For 15 crystals of space group Cm that contain oxygen, the minimum direct gap and effective electron mass were calculated with mBJ using VASP 6.6.1, and the results are collected in the table. The geometries came from an earlier relaxation with r2SCAN. The mean atomic mass was taken from the chemical formula and was not calculated.

```
crystal     minimum direct gap (eV)  electron mass (mₑ)  mean atomic mass (u)
In4Te5O                       1.434                0.23                 111.3
Ga2Cd3SnO8                    1.735                0.31                  51.7
AlGa2InO6                     4.171                0.36                  37.7
In2SiGeO7                     4.712                0.40                  40.2
MgZnO2                        3.911                0.41                  30.4
LuAlGa2O6                     4.428                0.44                  43.7
Al2Ga2SiO8                    5.508                0.44                  26.9
ScAlGa2O6                     5.150                0.48                  30.7
Mg2SiGeO6                     5.812                0.51                  24.5
Al2SiGeO7                     5.660                0.54                  24.2
Mg2SiSnO6                     4.038                0.60                  29.1
KPH2SeO3                      5.979                0.87                  24.9
Sc2GeSnO7                     5.514                0.88                  35.7
Mg2TiSiO6                     4.600                2.03                  22.1
Sc2SiGeO7                     5.876                3.02                  27.5
```

Across the table, the minimum direct gap was generally larger for crystals whose effective electron mass was larger. The tendency did not hold for Mg2TiSiO6 and Mg2SiGeO6. Although the effective electron mass of Mg2TiSiO6 was larger (2.03 mₑ, compared with 0.51 mₑ), its minimum direct gap came out smaller (4.600 eV, compared with 5.812 eV). Among the crystals in the table, 5 contain germanium. Their mean minimum direct gap came to 5.515 eV, while the remaining crystals averaged 4.095 eV.